Calculated shortest interatomic distance, volume per atom and density of crystals that contain selenium

Here we look at 8 crystals that contain selenium. Their shortest interatomic distance, volume per atom and density, as listed below, are results of calculations with PBEsol, performed in the unnamed plane-wave code. We should point out that the mean atomic mass is simply obtained from the formula and was not calculated.

\begin{tabular}{lrrrrr}
\hline
crystal & structure & shortest distance (Å) & volume per atom (Å³) & mean atomic mass (u) & density (g/cm³) \\
\hline
NaVSe2 & R-3m & 2.554 & 20.26 & 58.0 & 4.75 \\
WSe2 & rutile & 2.476 & 20.88 & 113.9 & 9.06 \\
KFe2Se2 & I4/mmm & 2.444 & 19.79 & 61.7 & 5.18 \\
PtSe2 & 2H-MoS2 type & 2.536 & 19.04 & 117.7 & 10.26 \\
InMo3Se3 & P6\_3/m & 2.593 & 21.29 & 91.4 & 7.13 \\
Ga2Se3 & Cc & 2.343 & 24.33 & 75.3 & 5.14 \\
TlSe & I4/mcm & 2.698 & 27.49 & 141.7 & 8.56 \\
BeSe & zinc blende & 2.221 & 16.86 & 44.0 & 4.33 \\
\hline
\end{tabular}

The table suggests a connection between mean atomic mass and density. Crystals with a higher mean atomic mass usually show a higher density as well. Not every crystal fits this picture. For Ga2Se3 the mean atomic mass is 75.3 u, which is higher than the 61.7 u of KFe2Se2, but for KFe2Se2 the density is 5.18 g/cm³, and that of Ga2Se3, 5.14 g/cm³, is lower. A useful relation for what follows: density equals mean atomic mass over volume per atom. For a mass in u and a volume in Å³, we multiply by 1.6605 to express the density in g/cm³. Among these crystals, the density is highest for PtSe2 and lowest for BeSe, with values of 10.26 g/cm³ and 4.33 g/cm³ respectively.